Work function and mean nearest-neighbour distance of films with (110) faces

Here are 13 films with (110) faces. The work function and mean nearest-neighbour distance in each row come from PBEsol calculations run in VASP 6.6.1.

```
crystal	crystal structure	film	work function (eV)	mean nearest-neighbour distance (Å)
CoPt(110)	P4/mmm	9.4 Å	5.23	2.5685
AlNiPt(110)	–	8 Å, Ni at the surface	5.03	2.4193
NiRu(110)	P4/mmm	10.9 Å	5.01	2.5036
CuAu(110)	P4/mmm	10.0 Å	4.92	2.6372
SnAs(110)	rock salt	8.1 Å	4.83	2.7208
Cr2In(110)	I4/mmm	4.3 Å	4.77	2.2929
Fe2Ni(110)	I4/mmm	5.2 Å	4.61	2.4244
Zn2GaInNi4(110)	–	8 Å, In at the surface	4.49	2.4366
Al(110)	fcc	4.3 Å	4.27	2.8281
TiNbSi4(110)	F222	6.2 Å	4.23	2.4453
NbC(110)	rock salt	6.3 Å	4.05	2.1135
PbBi(110)	–	12 Å, Pb at the surface	3.88	3.3739
LaC2(110)	I4/mmm	5.5 Å	2.32	1.7385
```

The work function ranges from 2.32 eV for LaC2(110) up to 5.23 eV for CoPt(110). The mean nearest-neighbour distance and the work function vary here without any clear connection.